We calculated the energy above the bulk, minimum direct gap and mean nearest-neighbour distance of 8 single layers with rev-vdW-DF2 in VASP 6.6.1 and give the results in the table.

```
crystal,energy above the bulk (J/m²),minimum direct gap (eV),mean nearest-neighbour distance (Å)
HgPbSe2,0.28,0.4,2.73
In2BiSbTe6,0.35,0.6,2.99
Ge2Bi2Se5,0.32,0.8,2.84
Bi3SbTeSe3S2,0.33,1.2,2.84
Si3C5,0.44,1.2,1.59
W3MoSeS7,0.37,1.7,2.42
WMoSeS3,0.37,1.7,2.43
Tl3As5O9,0.81,2.0,1.92
```

As a tendency, the crystals with the higher energies above the bulk are those with the smaller mean nearest-neighbour distances, with some exceptions. In2BiSbTe6 and HgPbSe2 go the other way. Although the energy above the bulk of In2BiSbTe6 is higher (0.35 J/m² versus 0.28 J/m²), its mean nearest-neighbour distance of 2.99 Å is larger than the 2.73 Å found for HgPbSe2. Of the crystals in the table, In2BiSbTe6 has the largest mean nearest-neighbour distance, 2.99 Å, and Si3C5 the smallest, 1.59 Å.